## Crystals that contain tin, band gaps

Values for band gaps of 11 crystals that contain tin come from PBE+D3 calculations run in SIESTA. All structures had been relaxed with PBEsol before these runs. The mean atomic mass needs no calculation, just the formula.

| crystal | structure | band gap (eV) | mean atomic mass (u) |
|---|---|---|---|
| Sr2SnO4 | I4/mmm | 2.82 | 51.1 |
| MgSnO3 | R32 | 2.29 | 38.2 |
| SnSiO4 | P-42_1m | 1.87 | 35.1 |
| SiSn6O8 | P6_3mc | 1.66 | 57.9 |
| Si2GeSn3N8 | Pm | 1.32 | 42.6 |
| Cs4GeSnBr12 | R-3m | 1.02 | 93.4 |
| Ge3SnO8 | Immm | 0.98 | 38.7 |
| Sn3N4 | P31c | 0.37 | 58.9 |
| CdCu2SnTe2S2 | Fmm2 | 0.00 | 84.7 |
| CdCu2SnTe4 | I-42m | 0.00 | 108.6 |
| Cd2Cu4Sn2Te7S | Cm | 0.00 | 102.6 |

The 3 crystals that contain cadmium have a mean band gap of 0.00 eV, the others 1.54 eV. Crystals with a larger band gap mostly have a lower mean atomic mass. Compare SiSn6O8 and Ge3SnO8: the band gap of SiSn6O8 is larger (1.66 eV against 0.98 eV), while its mean atomic mass is higher (57.9 u against 38.7 u). These results say nothing about whether each crystal can be synthesised, and a few of them exist only on paper.